Maximum gap near the Fermi level and change in volume per atom of point defects in crystals that contain barium

We calculate the maximum gap near the Fermi level and change in volume per atom of 19 point defects in crystals that contain barium with PBEsol, using the unnamed code, and collect the results below.

```
crystal      crystal structure                      defect  max. gap near the Fermi level (eV)  change in volume (%)
BaTiO3                     R3m   F-doped, cell of 35 atoms                               1.930                 -0.60
BaTi2PbO6                 I4mm   F-doped, cell of 40 atoms                               1.988                 -1.72
Ba3BPO3               P6_3/mmc  Si-doped, cell of 48 atoms                               0.943                  0.28
BaNiO3                  P6_3mc  Ag-doped, cell of 30 atoms                               0.425                  2.92
BaO                  NiAs type                    4.17% Br                               2.441                  3.03
BaLiAgGeSe4                I-4  In-doped, cell of 32 atoms                               0.679                  0.63
BaMgF4                  Cmc2_1                    12.5% Cl                               5.947                 11.13
Ba2In2O5                  Ima2  Se-doped, cell of 36 atoms                               0.805                  4.26
Ba2ZrTiO6                Fm-3m  Cl-doped, cell of 40 atoms                               2.303                  3.12
BaNi2As2O8                 R-3  Al-doped, cell of 52 atoms                               0.975                  0.31
Ba2MgAs2                Cmc2_1  Sr-doped, cell of 30 atoms                               0.832                 -0.92
Ba2ZrO4                 I4/mmm  Sr-doped, cell of 35 atoms                               3.020                 -0.83
BaSrIClF2                   Pm                    12.5% Te                               2.868                  1.53
BaSi2                     Pnma   O-doped, cell of 24 atoms                               0.590                 -0.84
BaSrHf2O6                 Imm2                     4.17% F                               3.931                  0.49
BaMg2P2O8                  R-3                    12.5% As                               4.824                  0.97
BaSrTi2O6                  R3m  Ni-doped, cell of 40 atoms                               0.679                 -1.82
BaZn2O3                   Immm                      25% In                               0.949                  7.19
BaSnO3        cubic perovskite                     4.17% S                               0.259                  3.22
```

The table shows no clear relation between the maximum gap near the Fermi level and the change in volume per atom. Si-doped Ba3BPO3 and BaZn2O3 with 25% In agree closely in maximum gap near the Fermi level at 0.943 eV and 0.949 eV, but their changes in volume per atom of 0.28 % and 7.19 % are clearly apart. BaMgF4 with 12.5% Cl tops the table in change in volume per atom with 11.13 %. Ni-doped BaSrTi2O6 sits at the bottom with -1.82 %.